## Table of mean nearest-neighbour distance and surface energy, films that contain titanium

For 10 films that contain titanium, mean nearest-neighbour distance and surface energy were calculated with PET-MAD-S 1.6, using UPET. The results are tabulated below.

```
crystal        crystal structure    film  mean nearest-neighbour distance (Å)  surface energy (J/m²)
TiW(010)                    Cmmm   6.8 Å                               2.6841                  2.721
HfTiN(100)                Pmn2_1   7.9 Å                               2.0635                  2.598
TiNiGe(001)                 Pnma  10.5 Å                               2.4272                  2.475
TiTaAl4(010)                Amm2   5.8 Å                               2.7355                  1.987
ZrTi(100)                   Pmmn   7.6 Å                               2.9108                  1.887
ZrTiSi4(010)              P2_1/m   5.4 Å                               2.4861                  1.832
TiAl2(001)              I4_1/amd  17.9 Å                               2.7258                  1.677
Hf2TiN3(110)              I4/mmm   6.7 Å                               2.1474                  1.467
CaTiO3(001)                 Pnma  10.7 Å                               1.9494                  1.173
Cs2TiCl6(111)              Fm-3m   5.9 Å                               2.6209                  0.086
```

In this set, mean nearest-neighbour distance does not follow surface energy in any clear way.